Crystals that contain oxygen: Debye temperature, density and elastic constant C44

Here we list 8 crystals that contain oxygen together with their Debye temperature, density and elastic constant C44. The values are results of MACE-MPA-0 calculations that we run in MACE.

| crystal | structure | elastic Debye temperature (K) | density (g/cm³) | C44 (GPa) |
|---|---|---|---|---|
| HfPbO3 | P4/mbm | 397.51 | 10.1 | 79.74 |
| LiTiSnBiO6 | R3 | 407.99 | 6.4 | 47.32 |
| NbO2 | Pa-3 | 467.49 | 6.2 | 52.33 |
| MgZnIn4O8 | F-43m | 425.03 | 6.1 | 68.18 |
| YCuTeO | P3m1 | 213.24 | 5.7 | 8.88 |
| BaPbSO6 | F-43m | 214.80 | 5.2 | 6.68 |
| MgCdO2 | R3m | 349.99 | 4.8 | 23.67 |
| Sr3TiO5 | I4/mcm | 375.42 | 4.6 | 36.05 |

At the top of the range for density stands HfPbO3 with 10.1 g/cm³. At the bottom stands Sr3TiO5 with 4.6 g/cm³. The table shows a tendency for density and elastic constant C44 to rise together. The tendency does not hold for LiTiSnBiO6 and MgZnIn4O8. With 6.4 g/cm³ against 6.1 g/cm³, LiTiSnBiO6 has the higher density, yet its elastic constant C44 (47.32 GPa) is lower than that of MgZnIn4O8 (68.18 GPa).